## Table of density, formation energy and volume per atom for crystals of space group Cm that contain selenium

The values of density, formation energy and volume per atom shown here for 6 crystals of space group Cm that contain selenium come from LDA calculations carried out in Quantum ESPRESSO. The mean atomic mass was worked out from the formula of each crystal, not from the calculations.

```
crystal        mean atomic mass (u)  density (g/cm³)  formation energy (eV/atom)  volume per atom (Å³)
Mg4TeSe3                         58              3.6                       -1.12                  26.9
Cr3Ag3Te3SeS2                    84              6.8                       -0.13                  20.4
CrPdSeO                          63              7.8                       -0.74                  13.5
Cr3Ag3Te3Se2S                    88              7.0                       -0.11                  20.9
Mg2TeSe                          64              3.7                       -1.02                  28.6
Mg4Te3Se                         70              3.8                       -0.93                  30.4
```

On the whole, crystals with a larger volume per atom have a lower density, though the trend is not strict. This does not hold for Mg4Te3Se and Mg4TeSe3. The volume per atom of Mg4Te3Se is larger (30.4 Å³ against 26.9 Å³), but its density of 3.8 g/cm³ is higher than the 3.6 g/cm³ of Mg4TeSe3. Although Mg4Te3Se has the larger volume per atom, it is the denser of the two because its atoms are heavier on average (70 u against 58 u for Mg4TeSe3).